## Table of bulk modulus, Young's modulus, band gap and density for crystals that contain tellurium

The table holds bulk modulus, Young's modulus, band gap and density for 6 crystals that contain tellurium. The values come from PBE calculations run in Quantum ESPRESSO.

```
crystal           bulk modulus (GPa)  Young's modulus (GPa)  band gap (eV)  density (g/cm³)
TeO2 (rutile)                 142.98                  130.6           0.00             5.91
Hg4TeSe3 (P-43m)               39.99                   35.2           0.00             7.51
CdTe (rock salt)               47.18                   49.7           0.00             6.95
GeTe (R3m)                     32.07                   56.9           0.53             5.91
MgTe (NiAs type)               46.47                   54.4           0.79             4.73
KNa3Te2 (P-4m2)                17.27                   20.4           1.98             2.77
```

On the whole, as band gap rises, density falls, with some departures.